Calculated longitudinal speed of sound, mean nearest-neighbour distance and bulk modulus of crystals that contain platinum

I ran PET-OMat-S calculations in UPET for 13 crystals that contain platinum. The table gives the resulting longitudinal speed of sound, mean nearest-neighbour distance and bulk modulus for each of them.

| crystal | longitudinal speed of sound (km/s) | mean nearest-neighbour distance (Å) | bulk modulus (GPa) |
|---|---|---|---|
| CoNi6PtSi8 (Pm) | 6.1 | 2.30 | 170.1 |
| Co3PtSi2Ge2 (Pm) | 5.5 | 2.34 | 166.5 |
| NbNi2PtSi4 (Pm) | 5.5 | 2.35 | 158.1 |
| Ni2PtSi4 (R-3m) | 5.7 | 2.37 | 160.2 |
| Pd2Pt3RuSi3 (Amm2) | 4.8 | 2.44 | 193.9 |
| VPt2Si3 (Pmc2_1) | 5.2 | 2.45 | 168.6 |
| Al2CoPt (Pmc2_1) | 4.9 | 2.46 | 148.4 |
| PtAs2 (Pnnm) | 4.6 | 2.49 | 132.8 |
| PdPtGe2 (Pmc2_1) | 4.2 | 2.51 | 131.9 |
| Fe3CoNi5Pt3 (Pmmm) | 5.0 | 2.53 | 171.5 |
| Fe2Pd5Pt (P4/mmm) | 4.5 | 2.74 | 153.8 |
| PtTe2 (Pa-3) | 3.3 | 2.75 | 86.5 |
| PtBi (NiAs type) | 3.2 | 2.85 | 107.1 |

The highest bulk modulus in the table belongs to Pd2Pt3RuSi3 (193.9 GPa), the lowest to PtTe2 (86.5 GPa). On the whole, bulk modulus rises with longitudinal speed of sound in this table, though not in every case.

Compare Ni2PtSi4 with Pd2Pt3RuSi3: with longitudinal speed of sound values of 5.7 km/s and 4.8 km/s, the longitudinal speed of sound of Ni2PtSi4 is higher. Its bulk modulus, however, is lower, at 160.2 GPa against 193.9 GPa. A mean bulk modulus of 169.6 GPa holds for the 6 crystals that contain silicon, and one of 133.1 GPa for all others.